Below are densities of 11 crystals that contain sulfur. None of the values is measured. They were computed in VASP with rev-vdW-DF2. Mean atomic mass comes from the chemical formula, not from the calculations.

| crystal | structure | density (g/cm³) | mean atomic mass (u) |
|---|---|---|---|
| Si2Te3S | P1 | 4.060 | 78.5 |
| Sn4TeS7 | R3m | 4.924 | 68.9 |
| Sn4AsS2Cl | Pm | 5.176 | 81.2 |
| GeSn2Se3S3 | Cm | 5.046 | 71.5 |
| Zr2Pb2Se5S | Pm | 6.329 | 102.4 |
| VS2 | R3m | 3.851 | 38.4 |
| Au2WS4 | P222 | 7.135 | 100.9 |
| W4TeSe4S3 | P3m1 | 8.766 | 106.3 |
| W4SeS7 | Cm | 7.847 | 86.6 |
| Sb4SeS | P3m1 | 6.013 | 99.7 |
| SbS2 | C2/m | 4.394 | 62.0 |

W4TeSe4S3 has the highest density in the table: 8.766 g/cm³. VS2 has the lowest: 3.851 g/cm³. The density and the mean atomic mass tend to rise together. Crystals with a higher density mostly have a higher mean atomic mass.

Compare Sn4TeS7 with Si2Te3S. The density of Sn4TeS7 is higher, at 4.924 g/cm³ against 4.060 g/cm³. The mean atomic mass of Sn4TeS7 is lower, at 68.9 u against 78.5 u. This breaks the trend. Si2Te3S is less dense than Sn4TeS7. This holds despite its heavier atoms. The volume per atom of Si2Te3S is 32.1 Å³. For Sn4TeS7 it is 23.2 Å³. Since density is mean atomic mass divided by volume per atom, this explains the result. The 3 crystals that contain tungsten have a mean density of 7.916 g/cm³. The others average 4.974 g/cm³.